## Electronic permittivity, static permittivity and density in a set of crystals that contain magnesium

For this report, the electronic permittivity, static permittivity and density of 7 crystals that contain magnesium were calculated with PBEsol using Quantum ESPRESSO 7.5, and the results are collected in the following table.

```
crystal   structure  electronic relative permittivity  static relative permittivity  density (g/cm³)
MgZnO2        P-6m2                              3.93                         11.74            4.522
MgAlSe2I       P2/m                              6.68                         16.00            4.135
Mg2SiO4      spinel                              3.11                          8.02            3.539
CaMg2As2      P-3m1                              9.20                         15.80            3.456
MgSiN2        I-42d                              4.52                          9.06            3.142
MgZnS2         R-3m                              5.18                          7.93            2.841
Mg2BrCl3      P-6m2                              2.89                          7.86            2.456
```

At 4.522 g/cm³, the density of MgZnO2 is the highest in the table, whereas Mg2BrCl3 has the lowest density, with 2.456 g/cm³. In most cases, the crystals with a higher static permittivity are also the ones whose density is higher, so the two properties tend to rise together. One exception can be seen when comparing MgAlSe2I with MgZnO2. Although MgAlSe2I has the higher static permittivity (16.00 against 11.74), its density of 4.135 g/cm³ is lower than that of MgZnO2, which is 4.522 g/cm³.